Using HSE06 in the unnamed plane-wave code, the maximum gap near the Fermi level and maximum atomic spin moment were calculated for 10 point defects in crystals that contain oxygen, and the results are tabulated below.

| crystal | crystal structure | defect | max. gap near the Fermi level (eV) | max. spin moment of an atom (μB) |
|---|---|---|---|---|
| BiFeO3 | R3c | Cr-doped, cell of 40 atoms | 3.28 | 4.072 |
| In2O3 | R-3c | 25% Cu | 2.26 | 1.096 |
| Ga4CdO7 | C2/c | Ga vacancy (site 2 of 2), cell of 23 atoms | 2.48 | 0.820 |
| GeO2 | P3_121 | Zn-doped, cell of 27 atoms | 2.65 | 0.798 |
| Mg2V2O7 | C2/m | O vacancy (4-fold site), cell of 32 atoms | 2.41 | 0.761 |
| HfO2 | Pca2_1 | 12.5% Y | 4.17 | 0.473 |
| LiNbO3 | R3c | 7.14% Te | 2.81 | 0.161 |
| SiO2 | P4_12_12 | H-doped, cell of 48 atoms | 3.55 | 0.140 |
| BaO | NiAs type | Rb-doped, cell of 36 atoms | 3.88 | 0.078 |
| HfNb3O6 | R-3 | Ta-doped, cell of 40 atoms | 1.22 | 0.069 |

The maximum gap near the Fermi level of HfO2 with 12.5% Y is the largest in the table, at 4.17 eV, and that of Ta-doped HfNb3O6 the smallest, at 1.22 eV. The maximum gap near the Fermi level does not follow the maximum atomic spin moment in any clear way here.